# Results for point defects in crystals that contain cadmium: maximum gap near the Fermi level, defect formation energy and maximum shift of a host atom

This table holds the calculated maximum gap near the Fermi level, defect formation energy and maximum shift of a host atom of 6 point defects in crystals that contain cadmium. The calculations were done in CP2K at the PBE+D3(BJ) level.

```
crystal     crystal structure                                                                                        defect  max. gap near the Fermi level (eV)  defect formation energy (eV)  max. shift of a host atom (Å)
ZnCd3S4                    Cm                                                             Li interstitial, cell of 33 atoms                                1.17                          -0.1                            0.2
ZnCd2HgTe4                I-4                                             Hg-on-Cd antisite (site 1 of 2), cell of 40 atoms                                0.28                           0.6                            0.0
ZnCdSe2                   R3m  Se vacancy (next to 3 Cd and 1 Zn), +2% biaxial strain in the (0001) plane, cell of 27 atoms                                1.36                           2.2                            0.7
Li2CdSiO4                C2/m            O vacancy (5-fold site), −2.4% biaxial strain in the (001) plane, cell of 23 atoms                                1.29                           5.3                            0.8
In2CdO4                spinel                                                                  Cd vacancy, cell of 27 atoms                                0.70                           5.8                            0.1
Mg2ZnCdO4              P4/mmm                                                                  Mg vacancy, cell of 31 atoms                                0.75                           5.9                            0.2
```

In most cases, the crystal with the larger maximum shift of a host atom also has the larger maximum gap near the Fermi level. An exception: the O vacancy in Li2CdSiO4 has a maximum shift of a host atom of 0.8 Å and the Se vacancy in ZnCdSe2 one of 0.7 Å, so the maximum shift of a host atom of the O vacancy in Li2CdSiO4 is larger. Even so, the maximum gap near the Fermi level of the O vacancy in Li2CdSiO4 (1.29 eV) is smaller than that of the Se vacancy in ZnCdSe2 (1.36 eV).